## Values of maximum atomic spin moments in crystals of two elements

This entry gives the calculated maximum atomic spin moments for 9 crystals of two elements, obtained with WC in FLEUR MaX-R8.1. The calculations use crystal structures relaxed beforehand with another method, LDA. The calculations do not produce the mean atomic mass. The formula alone determines it.

```
crystal    structure  mean atomic mass (u)  max. spin moment of an atom (μB)
Ni2Pt         I4/mmm                104.16                              0.66
Ni2Pt           Cmcm                104.16                              0.70
TiFe2       P6_3/mmc                 53.19                              0.77
Fe7Ni           C2/m                 56.20                              2.11
Fe3Co           R-3m                 56.62                              2.30
Fe7Pt          Im-3m                 73.25                              2.49
FeO            I-4m2                 35.92                              2.50
Fe3Pd           R-3m                 68.49                              2.65
GdRu2    cubic Laves                119.80                              6.97
```

At 6.97 μB, the maximum atomic spin moment of GdRu2 is the largest in the table. The smallest maximum atomic spin moment belongs to Ni2Pt (I4/mmm), with 0.66 μB. The maximum atomic spin moment and the mean atomic mass show no clear relation in this table.